Listed are 10 crystals of two elements with their phonon-limited resistivity at 300 K, formation energy, density and electron mean free path at 300 K, as calculated with r2SCAN in the unnamed plane-wave code.

| crystal | structure | resistivity from phonons at 300 K (μΩ cm) | formation energy (eV/atom) | density (g/cm³) | electron mean free path at 300 K (nm) |
|---|---|---|---|---|---|
| MoSb | WC type | 23 | 0.24 | 9.16 | 7.69 |
| Mg2Cd | antifluorite | 7 | 0.05 | 3.55 | 16.25 |
| Mo3Sn | Pm-3n | 18 | 0.05 | 10.22 | 5.69 |
| Rh2Ir | Immm | 7 | -0.02 | 15.89 | 7.10 |
| V2W | I4/mmm | 16 | -0.05 | 11.24 | 3.85 |
| Al2Cu | CdI2 type | 5 | -0.10 | 4.56 | 22.62 |
| Al5Ni | I4/mcm | 14 | -0.25 | 3.46 | 13.98 |
| Mo3Si | Pm-3n | 13 | -0.33 | 9.00 | 7.55 |
| TaRh3 | Cu3Au type | 8 | -0.65 | 14.10 | 13.86 |
| Al2Pt | antifluorite | 7 | -0.97 | 8.05 | 13.19 |

In most cases, the density decreases as the electron mean free path at 300 K increases. An exception: the electron mean free path at 300 K of TaRh3 is longer than that of Mo3Si (13.86 nm against 7.55 nm), whereas its density is higher (14.10 g/cm³ against 9.00 g/cm³). Averaged over the 3 crystals that contain aluminium, the electron mean free path at 300 K is 16.60 nm. For the rest it is 8.86 nm.